## Crystals of space group R-3m and their calculated density of states at the Fermi level and Fermi velocity

Table 1 gives calculated values of density of states at the Fermi level and Fermi velocity for 6 crystals of space group R-3m. The calculations used PBE and were run in FLEUR. The geometries used here come from an earlier relaxation with PBEsol. Unlike the other columns, the mean atomic mass comes from the formula alone.

```
crystal,DOS at the Fermi level (states/eV per atom),mean Fermi velocity (×10⁵ m/s),mean atomic mass (u)
YHfC2,0.483,5.971,73
Hg2TeS,0.549,5.897,140
In2CS,0.244,5.840,68
YTaC2,0.164,5.684,73
NaVSe2,1.559,0.994,58
LiVSe2,1.457,0.882,54
```

YHfC2 shows the highest Fermi velocity in the table, with 5.971 ×10⁵ m/s. LiVSe2 lies at the other end, with 0.882 ×10⁵ m/s. In most cases, a higher mean atomic mass goes with a higher Fermi velocity. The trend does not hold for Hg2TeS relative to YHfC2. The mean atomic mass is higher for Hg2TeS (140 u) than for YHfC2 (73 u). The Fermi velocity of Hg2TeS (5.897 ×10⁵ m/s) is nonetheless lower than that of YHfC2 (5.971 ×10⁵ m/s).